Formation energies for crystals of two elements

The following 8 crystals of two elements are listed with their formation energies, as calculated in the unnamed code with LDA. Unlike the other values, the mean atomic mass is not computed. It is derived from the formula.

```
crystal    structure  mean atomic mass (u)  formation energy (eV/atom)
BeCl2           Ibam                  26.6                       -1.60
SrTe       CsCl type                 107.6                       -1.57
CdSe       rock salt                  95.7                       -0.47
MoPt2           Immm                 162.0                       -0.41
PbS      zinc blende                 119.6                       -0.25
PbSe     zinc blende                 143.1                       -0.22
PbTe     zinc blende                 167.4                       -0.04
InSb            Cmcm                 118.3                       -0.03
```

Of the crystals listed, InSb has the highest formation energy and BeCl2 the lowest. Crystals with a higher mean atomic mass mostly have a higher formation energy as well.

The tendency does not hold for MoPt2 and InSb. Although the mean atomic mass of MoPt2 (162.0 u) is higher than that of InSb (118.3 u), its formation energy (-0.41 eV/atom) is lower than that of InSb (-0.03 eV/atom). With only one element changing down its group, the formation energy grows at each step (PbS -0.25 eV/atom, PbSe -0.22 eV/atom, PbTe -0.04 eV/atom). The 3 crystals that contain lead have a mean formation energy of -0.17 eV/atom, the others one of -0.82 eV/atom.